Calculated lattice parameter c, density and formation energy for crystals of space group Pmn2_1 that contain nitrogen

I ran PET-MAD-S 1.6 calculations in UPET 0.3.1 for 8 crystals of space group Pmn2_1 that contain nitrogen, and the table collects the resulting lattice parameter c, density and formation energy. I include the mean atomic mass for reference. It depends only on the formula.

| crystal | c (Å) | density (g/cm³) | mean atomic mass (u) | formation energy (eV/atom) |
|---|---|---|---|---|
| ZrTiN | 5.1921 | 5.97 | 51 | -1.395 |
| AlBN2 | 4.4878 | 3.42 | 16 | -1.199 |
| Li2AlAgN2 | 4.8015 | 4.64 | 29 | -0.524 |
| GaBPN | 5.3018 | 4.47 | 31 | -0.508 |
| Li2AlAuN2 | 5.0499 | 6.25 | 44 | -0.495 |
| GaInN2 | 5.4081 | 6.62 | 53 | -0.350 |
| SiCN2 | 6.0964 | 3.17 | 17 | -0.096 |
| In2SbN | 5.7483 | 6.57 | 91 | 0.038 |

Crystals with a larger lattice parameter c mostly turn out to have a higher formation energy as well. The rule does not hold for ZrTiN compared with Li2AlAgN2. Its lattice parameter c is larger (5.1921 Å versus 4.8015 Å), but its formation energy is lower (-1.395 eV/atom versus -0.524 eV/atom). Of all the crystals in the table, SiCN2 has the largest lattice parameter c, 6.0964 Å. The smallest lattice parameter c, 4.4878 Å, belongs to AlBN2.